## Notes on density of states near the Fermi level, degree of spin polarisation near the Fermi level and maximum atomic spin moment in crystals that contain nickel

Below are 13 crystals that contain nickel with their density of states near the Fermi level, degree of spin polarisation near the Fermi level and maximum atomic spin moment. All values were calculated in GPAW at the PBEsol level.

| crystal | structure | DOS within 0.2 eV of the Fermi level (states/eV per atom) | degree of spin polarisation (%) | max. spin moment of an atom (μB) |
|---|---|---|---|---|
| Fe3NiPt3Ir | P2/m | 0.77 | 24 | 2.919 |
| FeNi2Pt | Cmmm | 1.05 | 61 | 2.873 |
| Fe2NiPd | P3m1 | 0.96 | 60 | 2.669 |
| MnCo3Ni3Pt | P-4m2 | 1.49 | 20 | 2.503 |
| MnCo2Ni2Ru5 | P4/mmm | 1.43 | 33 | 2.429 |
| TiFe3NiPt | Amm2 | 0.70 | 12 | 2.313 |
| Fe2Ni2N | Cmmm | 1.04 | 43 | 2.140 |
| Co4Ni2Ru | Cm | 1.31 | 28 | 1.616 |
| AlCoNiCu | P4mm | 0.91 | 54 | 1.509 |
| Co3Ni3Ru2 | P4mm | 1.58 | 6 | 1.173 |
| NiPt2Ru | Heusler | 1.29 | 18 | 1.128 |
| Co2NiRuGe4 | Pm | 0.47 | 26 | 0.526 |
| Y2CoNiO6 | P4mm | 0.46 | 42 | 0.283 |

Range of density of states near the Fermi level: from 0.46 states/eV per atom for Y2CoNiO6 up to 1.58 states/eV per atom for Co3Ni3Ru2. No clear trend links the degree of spin polarisation near the Fermi level to the density of states near the Fermi level here.